**Table of minimum direct gaps for crystals that contain gallium**

For 13 crystals that contain gallium, the minimum direct gaps were calculated at the PBE+D3 level using CP2K. The results are collected in the following table. The crystal structures were relaxed beforehand with PBEsol. The mean atomic mass is not a result of the calculations. It follows directly from the chemical formula.

```
crystal     structure  minimum direct gap (eV)  mean atomic mass (u)
AlGa7Sb8        P-4m2                     0.26                  93.1
GaAlSb2         P-4m2                     0.70                  85.1
AlGa2As3         P3m1                     0.70                  65.2
NaLiGa2Se4     C222_1                     1.94                  60.7
BaLiGaP2        I-4m2                     0.44                  55.2
LaGaO3           Pnma                     3.79                  51.3
Ga2InN3          C222                     0.74                  49.4
GaInO3            R-3                     1.94                  46.5
Al2GaIn3N6         Cm                     0.70                  46.0
GaN          wurtzite                     1.92                  41.9
Al2GaInN4      P4/mmm                     2.32                  36.8
AlGaO3             Cm                     3.33                  28.9
Al5GaN6          P31m                     3.79                  24.1
```

- The 3 crystals that contain oxygen have a mean minimum direct gap of 3.02 eV. The others have a mean of 1.35 eV.
- In general, the higher the mean atomic mass, the smaller the minimum direct gap, although the trend is not strict.
- Compare NaLiGa2Se4 and Al2GaIn3N6: the mean atomic mass is 60.7 u for NaLiGa2Se4 and 46.0 u for Al2GaIn3N6, so NaLiGa2Se4 has the higher mean atomic mass. Its minimum direct gap, however, is larger: 1.94 eV against 0.70 eV.